**Crystals of space group R32: lattice parameter a, band gap, density and formation energy**

This data set contains 6 crystals of space group R32. For each, the unnamed code with HSE06 provides the calculated lattice parameter a, band gap, density and formation energy.

```json
[
  {"crystal": "CaZrAl2O6", "a (Å)": 5.1985, "band gap (eV)": 5.34, "density (g/cm³)": 4.8, "formation energy (eV/atom)": -3.1732},
  {"crystal": "SrZrAl2O6", "a (Å)": 5.2519, "band gap (eV)": 5.13, "density (g/cm³)": 5.4, "formation energy (eV/atom)": -3.1082},
  {"crystal": "BaZrAl2O6", "a (Å)": 5.3321, "band gap (eV)": 4.60, "density (g/cm³)": 5.8, "formation energy (eV/atom)": -2.9762},
  {"crystal": "BaHfAl2O6", "a (Å)": 5.3293, "band gap (eV)": 4.79, "density (g/cm³)": 7.2, "formation energy (eV/atom)": -2.9638},
  {"crystal": "BaTiAl2O6", "a (Å)": 5.2737, "band gap (eV)": 3.00, "density (g/cm³)": 5.2, "formation energy (eV/atom)": -2.7655},
  {"crystal": "ZrAl2PbO6", "a (Å)": 5.2864, "band gap (eV)": 3.31, "density (g/cm³)": 7.1, "formation energy (eV/atom)": -2.6048}
]
```

A larger lattice parameter a generally goes with a higher density in this table. BaZrAl2O6 and BaHfAl2O6 run against this tendency: BaZrAl2O6 has the larger lattice parameter a (5.3321 Å against 5.3293 Å), yet its density is lower (5.8 g/cm³ against 7.2 g/cm³). BaZrAl2O6 has the largest lattice parameter a in the table, at 5.3321 Å, and CaZrAl2O6 has the smallest, at 5.1985 Å.